Listed here are 10 crystals of space group Pbam that contain oxygen with their band gap, lattice parameter c and lattice parameter b, calculated at the PBEsol level using the unnamed plane-wave code.

```
crystal   band gap (eV)  c (Å)   b (Å)
Mg2SnO4             2.9  3.076   9.821
Pb3O4               0.9  3.445   9.932
Ca2Ir2O5            0.0  3.913  10.305
Nb2O5               2.6  3.548  12.096
Ca2PtO4             1.0  3.218   9.425
Ca2Mn2O5            0.0  3.755  10.151
Zn2SiO4             2.4  2.774   9.355
Ca2SnO4             2.9  3.264   9.666
Ca2Cr2O5            0.0  3.870  10.163
Cd2SnO4             0.5  3.199   9.929
```

Crystals with a larger lattice parameter b mostly have a larger lattice parameter c as well. Mg2SnO4 does not fit this tendency: its lattice parameter b is larger than that of Ca2PtO4 (9.821 Å against 9.425 Å), yet its lattice parameter c is smaller (3.076 Å against 3.218 Å). Of the crystals in the table, Nb2O5 has the largest lattice parameter b (12.096 Å) and Zn2SiO4 the smallest (9.355 Å). With PBEsol, calculated band gaps tend to be smaller than the measured values.